Debye temperature and elastic constant C11 of crystals of three elements

This table covers 8 crystals of three elements. For each one it gives the Debye temperature and elastic constant C11. We calculated these with PET-OMat-S+D3(BJ), using UPET.

| crystal | elastic Debye temperature (K) | C11 (GPa) |
|---|---|---|
| Cd2SeS (I-42d) | 192.03 | 65 |
| CsZnSb (P-6m2) | 188.95 | 71 |
| Ga2InSb3 (P3m1) | 215.85 | 81 |
| CaMg2Se3 (P-3m1) | 379.78 | 115 |
| YInN2 (P-4m2) | 306.43 | 181 |
| HfPtSi (half-Heusler) | 308.91 | 248 |
| TiCoBi (half-Heusler) | 328.44 | 253 |
| MgSnN2 (R-3m) | 639.42 | 375 |

Of all the crystals, MgSnN2 has the highest Debye temperature (639.42 K). CsZnSb has the lowest Debye temperature (188.95 K). Crystals with a higher elastic constant C11 mostly have a higher Debye temperature as well. This is a trend, not a strict rule. An exception is HfPtSi. Its elastic constant C11 is higher than that of CaMg2Se3, at 248 GPa against 115 GPa. Its Debye temperature is lower, though, at 308.91 K against 379.78 K.